## Calculated volume per atom and density of crystals of space group I4/mmm

The following table holds results for 7 crystals of space group I4/mmm, namely their volume per atom and density. These were computed with MEAM in LAMMPS. Unlike the other columns, the mean atomic mass needs no calculation, since it is fixed by the formula alone.

| crystal | mean atomic mass (u) | volume per atom (Å³) | density (g/cm³) |
|---|---|---|---|
| FeCo2Ni2 | 58 | 11.2 | 8.6 |
| MnNi3 | 58 | 11.3 | 8.5 |
| Ni2Cu3 | 62 | 11.4 | 8.9 |
| NiCu3 | 62 | 11.6 | 8.9 |
| Fe4Co | 56 | 11.7 | 8.0 |
| Fe4Ni | 56 | 11.7 | 8.0 |
| Al7Ni | 31 | 15.2 | 3.4 |

In this table, a larger volume per atom mostly goes along with a lower density. One exception is NiCu3 compared with MnNi3: its volume per atom is larger, 11.6 Å³ against 11.3 Å³, but its density of 8.9 g/cm³ is higher than the 8.5 g/cm³ of MnNi3. That NiCu3 is denser than MnNi3 while having the larger volume per atom follows from the masses involved. The mean atomic mass is 62 u for NiCu3 and 58 u for MnNi3, and because density is mean atomic mass over volume per atom, the heavier atoms of NiCu3 make it the denser one. The two ends of the volume per atom column are Al7Ni, whose value of 15.2 Å³ is the largest, and FeCo2Ni2, whose value of 11.2 Å³ is the smallest.